Listed below are 11 sheets that contain tellurium together with their band gap, ionisation energy and electron affinity, as calculated in GPAW at the HSE06@PBE level. Before these calculations, the structures were relaxed using PBE+D3(BJ), which is not the method used for the values here.

| crystal | form | band gap (eV) | ionisation energy (eV) | electron affinity (eV) |
|---|---|---|---|---|
| CdMoTeO6 | single layer | 4.63 | 8.95 | 4.32 |
| GaTeCl | 3 layers | 2.90 | 6.97 | 4.07 |
| InTe | parallel, Te over Te | 1.80 | 5.47 | 3.68 |
| In2Te5 | single layer | 1.65 | 5.34 | 3.69 |
| BiSb3Te2Se4 | single layer | 1.36 | 5.79 | 4.43 |
| CaAsTe3 | 3 layers | 1.17 | 5.80 | 4.63 |
| Bi2TeSe2 | 2 layers | 1.16 | 5.74 | 4.58 |
| Bi2Sb4Te6Se3 | single layer | 1.15 | 5.22 | 4.07 |
| As2Te3 | single layer | 1.04 | 4.98 | 3.94 |
| Bi2Te3 | 3 layers | 0.73 | 4.99 | 4.27 |
| Sb2Te3 | 3 layers | 0.51 | 4.59 | 4.07 |

As a general trend, a crystal with a higher ionisation energy tends to have a larger band gap too. Compare CaAsTe3 with InTe. The ionisation energy is 5.80 eV for CaAsTe3 and 5.47 eV for InTe, so CaAsTe3 has the higher ionisation energy, but its band gap is smaller: 1.17 eV against 1.80 eV. The largest band gap in the table belongs to CdMoTeO6, at 4.63 eV, and the smallest to Sb2Te3, at 0.51 eV.